# Density, volume per atom and density of states near the Fermi level for a set of crystals of space group P4/mmm

The values in the table below are the density, volume per atom and density of states near the Fermi level of 10 crystals of space group P4/mmm, calculated with rSCAN using VASP. The mean atomic mass is listed only for reference, since it follows from the formula rather than from the calculations.

| crystal | density (g/cm³) | volume per atom (Å³) | DOS within 0.2 eV of the Fermi level (states/eV per atom) | mean atomic mass (u) |
|---|---|---|---|---|
| BaZrFe2O6 | 6.4 | 11.30 | 0.5 | 43.6 |
| NbCo2Rh | 10.3 | 12.64 | 0.7 | 78.4 |
| Ti3GeSnC3 | 6.1 | 12.71 | 0.2 | 46.4 |
| NiMo | 10.0 | 12.90 | 1.0 | 77.3 |
| LiInO | 5.7 | 13.27 | 0.1 | 45.9 |
| CdHgO2 | 10.4 | 13.82 | 0.1 | 86.2 |
| FeAg | 9.1 | 14.86 | 0.6 | 81.9 |
| CuSiSb2 | 6.9 | 20.08 | 0.5 | 83.8 |
| AuBi | 14.2 | 23.69 | 0.4 | 203.0 |
| CdPbTeS | 7.1 | 27.98 | 0.1 | 119.8 |

The mean atomic mass and the volume per atom broadly go together here, so that a higher mean atomic mass usually comes with a larger volume per atom. NbCo2Rh and LiInO go against the trend. With a mean atomic mass of 78.4 u, NbCo2Rh lies above LiInO at 45.9 u, while its volume per atom is smaller, at 12.64 Å³ against 13.27 Å³.